This exercise uses 11 point defects in crystals that contain silicon. Their outward shift of the neighbours and maximum shift of a host atom come from calculations with PET-OMAD-S in UPET.

| crystal | crystal structure | defect | mean outward shift of neighbours (Å) | max. shift of a host atom (Å) |
|---|---|---|---|---|
| Si7C | P-43m | Si vacancy (next to 1 C), cell of 31 atoms | 0.35 | 0.44 |
| Si6GeSn | Pm | Si vacancy (site 2 of 6), cell of 31 atoms | 0.23 | 0.88 |
| NbSi2 | I4/mmm | Si-on-Nb antisite, cell of 27 atoms | 0.06 | 0.06 |
| SiSn3C4 | P-43m | C vacancy, cell of 31 atoms | 0.03 | 0.33 |
| Mo3Si | Pm-3n | Si-on-Mo antisite, cell of 32 atoms | 0.00 | 0.05 |
| NiRuSiGe | P2_1 | Si-on-Ge antisite, cell of 32 atoms | -0.03 | 0.06 |
| Si2GeC | P3m1 | Si-on-Ge antisite (site 1 of 3), cell of 36 atoms | -0.03 | 0.03 |
| PtIrSi2 | P2_1/m | Pt vacancy, cell of 31 atoms | -0.06 | 0.22 |
| RuSi | P2_13 | Ru vacancy, cell of 31 atoms | -0.06 | 0.17 |
| SiC | P6_3mc | C-on-Si antisite (site 1 of 2), cell of 32 atoms | -0.19 | 0.21 |
| Si | C2/m | Si vacancy (site 4 of 4), cell of 31 atoms | -0.52 | 1.88 |

In this table, knowing the outward shift of the neighbours does not tell us much about the maximum shift of a host atom. The Si vacancy in Si has the largest maximum shift of a host atom in the table, 1.88 Å. The smallest maximum shift of a host atom belongs to the Si-on-Ge antisite in Si2GeC, with 0.03 Å.